## Computed density of states near the Fermi level and work function for a set of films that contain ruthenium

The following table gives 7 films that contain ruthenium together with their density of states near the Fermi level and work function, as obtained from PW91 calculations run in SIESTA. The structures themselves come from an earlier relaxation with PBEsol, not from the method used for the properties.

```
crystal	crystal structure	film	DOS within 0.2 eV of the Fermi level (states/eV per atom)	work function (eV)
BaSrRuO4(100)	I4mm	9.7 Å	0.688	2.739
CoNi2RuSi4(010)	–	12 Å, Ru at the surface	0.367	3.986
Sr2HfRuO6(100)	I4/m	11.2 Å	0.209	4.045
TiGaNiRu(110)	P4mm	4.3 Å	0.745	4.340
TaNb2Ru9(0001)	P-3m1	6.7 Å	1.288	4.450
IrRu(11-20)	WC type	5.4 Å	1.583	4.530
Al2CoRu(110)	P4/mmm	10.3 Å	0.791	4.649
```

If you sort the table by work function, you will find that a larger work function generally means a higher density of states near the Fermi level. Sr2HfRuO6(100) and BaSrRuO4(100) are an example that does not fit. Although the work function of Sr2HfRuO6(100) is larger (4.045 eV, versus 2.739 eV for BaSrRuO4(100)), its density of states near the Fermi level is lower (0.209 states/eV per atom, versus 0.688 states/eV per atom). At one end of the range is IrRu(11-20), whose density of states near the Fermi level is highest in the table at 1.583 states/eV per atom, and at the other end is Sr2HfRuO6(100), whose density of states near the Fermi level is lowest, at 0.209 states/eV per atom.